The density, density of states near the Fermi level and volume per atom of crystals that contain nickel

This table gives calculated density, density of states near the Fermi level and volume per atom for 6 crystals that contain nickel. The method is PBEsol, and the program is VASP. Unlike the other columns, the mean atomic mass comes from the chemical formula, not from the calculations.

```
crystal     structure  density (g/cm³)  mean atomic mass (u)  DOS within 0.2 eV of the Fermi level (states/eV per atom)  volume per atom (Å³)
NiPdIr2Ge4         Pm            11.62                   105                                                        0.2                15.003
Al2NiCu          P2/m             5.78                    44                                                        0.4                12.664
Ti2NiSi6         Immm             3.97                    36                                                        0.6                15.019
V2NiPdSi2         R3m             6.15                    54                                                        0.8                14.537
ZrNi4Ag         F-43m             9.40                    72                                                        0.6                12.771
Ni3S4            C2/m             5.26                    43                                                        0.6                13.735
```

Ti2NiSi6 has the largest volume per atom in the table, 15.019 Å³, and Al2NiCu has the smallest, at 12.664 Å³. Sorting by volume per atom leaves the mean atomic mass without a recognisable pattern.